### Crystals of the CdI2 type: Fermi velocity and density of states near the Fermi level

This table gives calculated values of the Fermi velocity and density of states near the Fermi level for 11 crystals of the CdI2 type, obtained with LDA in Elk 10.4.9. All calculations used structures previously relaxed with rev-vdW-DF2.

| crystal | mean Fermi velocity (×10⁵ m/s) | DOS within 0.2 eV of the Fermi level (states/eV per atom) |
|---|---|---|
| TiSe2 | 3.93 | 0.33 |
| FeCl2 | 1.35 | 0.84 |
| MoS2 | 3.83 | 0.42 |
| PtSe2 | 4.35 | 0.26 |
| VS2 | 3.24 | 0.71 |
| GeSe2 | 3.43 | 0.34 |
| FeBr2 | 1.07 | 1.03 |
| FeI2 | 0.85 | 1.29 |
| MoTe2 | 3.28 | 0.39 |
| TiS2 | 3.12 | 0.20 |
| CoI2 | 2.30 | 0.88 |

In most of the table, where the Fermi velocity is higher, the density of states near the Fermi level is lower. Compare MoS2 (Fermi velocity 3.83 ×10⁵ m/s, density of states near the Fermi level 0.42 states/eV per atom) with TiS2 (Fermi velocity 3.12 ×10⁵ m/s, density of states near the Fermi level 0.20 states/eV per atom). The Fermi velocity is higher for MoS2, but the density of states near the Fermi level is higher, contrary to the tendency. No crystal in the table exceeds the density of states near the Fermi level of FeI2, which is 1.29 states/eV per atom, and none falls below that of TiS2, which is 0.20 states/eV per atom.